## Computed elastic constant C33, shear modulus and transverse speed of sound of crystals that contain aluminium

The data cover 18 crystals that contain aluminium. Their elastic constant C33, shear modulus and transverse speed of sound were computed in UPET 0.3.1 at the PET-OMAD-S level. The column with the mean atomic mass comes from the formula alone.

| crystal | structure | C33 (GPa) | shear modulus (GPa) | mean atomic mass (u) | transverse speed of sound (km/s) |
|---|---|---|---|---|---|
| Li3MgAl4 | P-4m2 | 51.1 | 18 | 19.1 | 3.1 |
| CaAl2C2 | P-3m1 | 236.9 | 106 | 23.6 | 5.9 |
| Al2GaN3 | P-3m1 | 617.5 | 178 | 27.6 | 5.8 |
| AlInO3 | R3c | 223.4 | 95 | 38.0 | 3.9 |
| Al2AsP | P-4m2 | 108.2 | 39 | 40.0 | 3.5 |
| Al6As5P | P3m1 | 135.8 | 37 | 47.3 | 3.3 |
| AlBSbP | R3m | 200.8 | 52 | 47.6 | 3.6 |
| TiAl6W | P4/mmm | 251.9 | 63 | 49.2 | 3.4 |
| Al2GaAs2P | P3m1 | 137.2 | 38 | 50.8 | 3.2 |
| Al6SbAs4P | P3m1 | 132.8 | 33 | 51.2 | 3.0 |
| Nb4AlRuC2 | P-3m1 | 354.8 | 94 | 65.5 | 3.5 |
| Zr4AlInN2 | P-6m2 | 230.6 | 80 | 66.8 | 3.5 |
| AlGaSbAs | R3m | 109.8 | 30 | 73.3 | 2.5 |
| Al2InSbAs2 | I-4m2 | 82.0 | 29 | 73.4 | 2.5 |
| AlGa2Sb3 | I-4m2 | 72.7 | 27 | 88.6 | 2.3 |
| Al2Ga5Bi3As4 | R3m | 99.4 | 25 | 94.9 | 2.0 |
| TiAlW2 | P4/mmm | 348.7 | 59 | 110.6 | 2.2 |
| AlInBi2 | P3m1 | 70.2 | 16 | 139.9 | 1.5 |

CaAl2C2 has the highest transverse speed of sound, with 5.9 km/s. AlInBi2 has the lowest, with 1.5 km/s. A higher transverse speed of sound tends to go with a higher shear modulus. The rule does not hold for every pair.

Against the trend, the shear modulus of Li3MgAl4 is lower than that of TiAlW2, at 18 GPa against 59 GPa. This holds although the transverse speed of sound of Li3MgAl4 is higher, at 3.1 km/s against 2.2 km/s. CaAl2C2 and Al2GaN3 have nearly the same transverse speed of sound, at 5.9 km/s and 5.8 km/s. Their values of the shear modulus differ clearly, at 106 GPa and 178 GPa.